**Energy above the bulk, density of states near the Fermi level and band gap in a set of sheets that contain sulfur**

For 6 sheets that contain sulfur, the energy above the bulk, density of states near the Fermi level and band gap were calculated with PBE+D3(BJ) using Quantum ESPRESSO 7.5, and the results are collected in the table below.

```json
[
  {"crystal": "AuSbS2", "form": "single layer", "energy above the bulk (J/m²)": 0.604, "DOS within 0.2 eV of the Fermi level (states/eV per atom)": 0.220, "band gap (eV)": 0.0},
  {"crystal": "ZnSiCS", "form": "2 layers", "energy above the bulk (J/m²)": 0.514, "DOS within 0.2 eV of the Fermi level (states/eV per atom)": 0.231, "band gap (eV)": 0.0},
  {"crystal": "GaAuS2", "form": "4 layers", "energy above the bulk (J/m²)": 0.505, "DOS within 0.2 eV of the Fermi level (states/eV per atom)": 0.239, "band gap (eV)": 0.0},
  {"crystal": "ZnSiS3", "form": "single layer", "energy above the bulk (J/m²)": 0.446, "DOS within 0.2 eV of the Fermi level (states/eV per atom)": 0.244, "band gap (eV)": 0.0},
  {"crystal": "SnTeS", "form": "4 layers", "energy above the bulk (J/m²)": 0.374, "DOS within 0.2 eV of the Fermi level (states/eV per atom)": 0.335, "band gap (eV)": 0.0},
  {"crystal": "Sn2TeSeS2", "form": "single layer", "energy above the bulk (J/m²)": 0.369, "DOS within 0.2 eV of the Fermi level (states/eV per atom)": 0.203, "band gap (eV)": 0.0}
]
```

No clear relationship between the energy above the bulk and the density of states near the Fermi level emerges from this table.